**Calculated volume per atom and maximum atomic spin moment of crystals that contain nickel**

Using VASP 6.6.1 at the PBE level, we calculated the volume per atom and maximum atomic spin moment of 11 crystals that contain nickel. The results are tabulated below.

```
crystal      structure  volume per atom (Å³)  max. spin moment of an atom (μB)
Zn2Co9Ni3P7        P-6                 11.49                              0.00
Fe4Co3Ni          Cmmm                 11.50                              2.76
LaCo4Ni6Ge2     P4/nmm                 13.01                              1.56
YNi4Si2       P4_2/mnm                 13.45                              0.00
V4NiSn          P4/mcc                 14.97                              0.22
ErNiCuSi2        I-4m2                 15.40                              2.59
Ti4Al11Ni         P4mm                 15.48                              0.30
BaNi2Pt2As6       C2/c                 19.35                              0.00
LuNiSn            Pnma                 19.49                              0.00
K6NiBi5           Pmmn                 41.35                              0.00
Rb4NiBi2        C222_1                 44.72                              0.86
```

For the 3 entries that contain cobalt, the mean maximum atomic spin moment comes to 1.44 μB. For all other entries it is 0.50 μB. There is no obvious connection between the maximum atomic spin moment and the volume per atom of these crystals.